Computed linear thermal expansion coefficient at 300 K, density of states at the Fermi level and basal-plane Drude plasma energy of crystals that contain carbon

This entry collects the linear thermal expansion coefficient at 300 K, density of states at the Fermi level and basal-plane Drude plasma energy of 6 crystals that contain carbon. All values come from PBEsol calculations run in VASP.

| crystal | linear thermal expansion at 300 K (×10⁻⁶/K) | DOS at the Fermi level (states/eV per atom) | basal-plane Drude plasma energy (eV) |
|---|---|---|---|
| ZrTaC2 (R-3m) | 5 | 0.3 | 5.92 |
| TaC (WC type) | 6 | 0.8 | 6.00 |
| WC (WC type) | 3 | 0.1 | 3.37 |
| Zr2CN (P4/mmm) | 6 | 0.2 | 5.95 |
| Ta2C (CdI2 type) | 4 | 0.2 | 3.46 |
| ZrHfC2 (P4/mmm) | 5 | 0.1 | 3.21 |

Sorting the table by basal-plane Drude plasma energy shows the linear thermal expansion coefficient at 300 K changing in the same direction in most cases, if not in all. Not every pair follows it, however. For Ta2C the basal-plane Drude plasma energy is 3.46 eV and for ZrHfC2 it is 3.21 eV, so Ta2C has the higher basal-plane Drude plasma energy, but its linear thermal expansion coefficient at 300 K of 4 ×10⁻⁶/K is smaller than the 5 ×10⁻⁶/K found for ZrHfC2. The 3 crystals that contain zirconium have a mean linear thermal expansion coefficient at 300 K of 5 ×10⁻⁶/K, while the remaining ones average 4 ×10⁻⁶/K.